### Crystals that contain aluminium compared by effective hole mass and volume per atom

This table gives calculated effective hole mass and volume per atom of 15 crystals that contain aluminium. The calculations were done with r2SCAN in VASP 6.6.1. Mean atomic masses are taken from the formulas, not from the calculations. These results do not establish that all of the crystals can be synthesized, and some exist only as calculated structures.

\begin{tabular}{lrrr}
\hline
crystal & hole mass (mₑ) & mean atomic mass (u) & volume per atom (Å³) \\
\hline
AlGa5Sb2As4 (P1) & 0.1 & 76.57 & 24.704 \\
AlGa3SbAs3 (Amm2) & 0.1 & 72.83 & 24.259 \\
AlGa3InAsP4 (Cm) & 0.2 & 54.98 & 21.741 \\
Al3Ga3SbAs3P2 (P31m) & 0.3 & 58.22 & 22.842 \\
Al3Ga2AsP4 (Imm2) & 0.3 & 41.92 & 20.851 \\
AlInP2 (R3m) & 0.3 & 50.94 & 22.971 \\
Al3InBP5 (Cm) & 0.3 & 36.14 & 19.405 \\
YSc4AlN6 (P2/m) & 0.4 & 31.65 & 11.556 \\
Al3InAg4Se8 (C2) & 0.5 & 78.69 & 25.395 \\
NbAlSn2O6 (Amm2) & 0.5 & 45.33 & 12.567 \\
Al2InN3 (Cmc2\_1) & 0.7 & 35.13 & 11.905 \\
LaLuAl2O6 (Fm-3m) & 0.8 & 46.38 & 10.326 \\
Al3InO4 (Amm2) & 1.0 & 32.47 & 13.979 \\
Mg4ScAlO7 (P6\_3/mmc) & 1.4 & 21.63 & 11.242 \\
YAlGa2N4 (I-4) & 1.7 & 38.92 & 12.621 \\
\hline
\end{tabular}

For most crystals, the larger the volume per atom, the higher the mean atomic mass. The trend does not always hold. Al3InO4 has a larger volume per atom than LaLuAl2O6 (13.979 Å³ against 10.326 Å³), yet its mean atomic mass is lower: 32.47 u compared with 46.38 u.

The volume per atom ranges from 10.326 Å³ for LaLuAl2O6 to 25.395 Å³ for Al3InAg4Se8. A mean volume per atom of 12.029 Å³ holds for the 4 crystals that contain oxygen. The rest average 19.841 Å³.